# Table of density and lattice parameter a, crystals with the rock-salt structure

This table holds calculated density and lattice parameter a for 7 crystals with the rock-salt structure. The method was r2SCAN, and the program was VASP 6.6.1. Mean atomic mass is a property of the formula, not an output of the calculations.

```
crystal  density (g/cm³)  mean atomic mass (u)  a (Å)
CaSe                 3.8                 59.52  5.944
NbN                  8.3                 53.46  4.412
BaO                  5.9                 76.66  5.582
CoW                 14.2                121.39  4.838
WC                  15.6                 97.93  4.367
LiOs                13.7                 98.58  4.577
PtB                 14.8                102.95  4.520
```

The lattice parameter a is largest for CaSe and smallest for WC. The two values are 5.944 Å and 4.367 Å. In most cases, where the lattice parameter a is larger, the density is lower. Compare CoW and NbN. CoW has the larger lattice parameter a, 4.838 Å against 4.412 Å. Its density, 14.2 g/cm³, is still higher than the 8.3 g/cm³ of NbN. NbN and WC have nearly the same lattice parameter a, 4.412 Å and 4.367 Å. Their density differs clearly: 8.3 g/cm³ against 15.6 g/cm³.